The table lists the minimum direct gap and formation energy of 9 crystals that contain tellurium, calculated with PBE in Quantum ESPRESSO. The mean atomic masses were derived from the formulas alone.

```json
[
  {"crystal": "SrMgTeSe", "structure": "R3m", "minimum direct gap (eV)": 1.786, "formation energy (eV/atom)": -1.412, "mean atomic mass (u)": 79.6},
  {"crystal": "CaMgTeSe", "structure": "R3m", "minimum direct gap (eV)": 1.866, "formation energy (eV/atom)": -1.400, "mean atomic mass (u)": 67.7},
  {"crystal": "BaMgTeSe", "structure": "R3m", "minimum direct gap (eV)": 1.704, "formation energy (eV/atom)": -1.383, "mean atomic mass (u)": 92.1},
  {"crystal": "MgCd2TeSe2", "structure": "P3m1", "minimum direct gap (eV)": 0.666, "formation energy (eV/atom)": -0.712, "mean atomic mass (u)": 89.1},
  {"crystal": "ScSbTeS2", "structure": "Imm2", "minimum direct gap (eV)": 0.711, "formation energy (eV/atom)": -0.695, "mean atomic mass (u)": 71.7},
  {"crystal": "MgCdTe2", "structure": "Pmn2_1", "minimum direct gap (eV)": 1.343, "formation energy (eV/atom)": -0.660, "mean atomic mass (u)": 98.0},
  {"crystal": "ZnCdTeSe", "structure": "R3m", "minimum direct gap (eV)": 0.623, "formation energy (eV/atom)": -0.548, "mean atomic mass (u)": 96.1},
  {"crystal": "Zn5Te3Se2", "structure": "R3m", "minimum direct gap (eV)": 0.498, "formation energy (eV/atom)": -0.530, "mean atomic mass (u)": 86.8},
  {"crystal": "HfSiTe4", "structure": "Cmc2_1", "minimum direct gap (eV)": 0.557, "formation energy (eV/atom)": -0.424, "mean atomic mass (u)": 119.5}
]
```

In general, the minimum direct gap was smaller where the formation energy was higher. An exception appeared between MgCdTe2 and MgCd2TeSe2. The formation energy was -0.660 eV/atom for MgCdTe2 and -0.712 eV/atom for MgCd2TeSe2, but the minimum direct gap was 1.343 eV and 0.666 eV, so the minimum direct gap of MgCdTe2 was larger. Averaged over the 5 crystals that contain magnesium, the minimum direct gap was 1.473 eV, against 0.597 eV for the rest.